### Computed values of mean nearest-neighbour distance, density and formation energy for crystals that contain molybdenum

Calculations with AM05 in SIESTA give the mean nearest-neighbour distance, density and formation energy listed below for 11 crystals that contain molybdenum. The column of mean atomic mass requires no calculation, as it is determined by the formula.

| crystal | structure | mean nearest-neighbour distance (Å) | density (g/cm³) | mean atomic mass (u) | formation energy (eV/atom) |
|---|---|---|---|---|---|
| W2MoS9 | P-3m1 | 2.32 | 4.2 | 62.7 | −0.0230 |
| ZrTiWMoO8 | Pm | 1.98 | 6.6 | 45.6 | −2.4656 |
| TaMoN2 | P-3m1 | 2.19 | 12.4 | 76.2 | −0.9950 |
| Cr2MoO9 | P-3m1 | 1.80 | 3.9 | 28.7 | −1.4890 |
| TiMoN2 | P3m1 | 2.13 | 7.4 | 43.0 | −1.2844 |
| WMoO6 | P4/n | 1.82 | 5.8 | 47.0 | −2.1514 |
| Ti3Mo3Si5 | Cm | 2.44 | 5.8 | 52.0 | −0.4014 |
| ZrMo5N6 | C2/m | 2.12 | 8.9 | 54.6 | −0.7227 |
| Ni3Mo | Pmmn | 2.47 | 10.0 | 68.0 | −0.1328 |
| NiMo3 | P2/m | 2.59 | 10.1 | 86.6 | 0.1315 |
| Li2TiMoO6 | R3 | 1.88 | 4.0 | 25.4 | −2.4193 |

In most cases, the crystals with a larger mean nearest-neighbour distance are also those with a higher formation energy. One exception concerns ZrTiWMoO8 and Cr2MoO9. The mean nearest-neighbour distance is larger for ZrTiWMoO8 (1.98 Å) than for Cr2MoO9 (1.80 Å), while the formation energy of ZrTiWMoO8, at −2.4656 eV/atom, is lower than that of Cr2MoO9, at −1.4890 eV/atom. For the 4 crystals that contain oxygen, the formation energy averages −2.1313 eV/atom. The other crystals average −0.4897 eV/atom.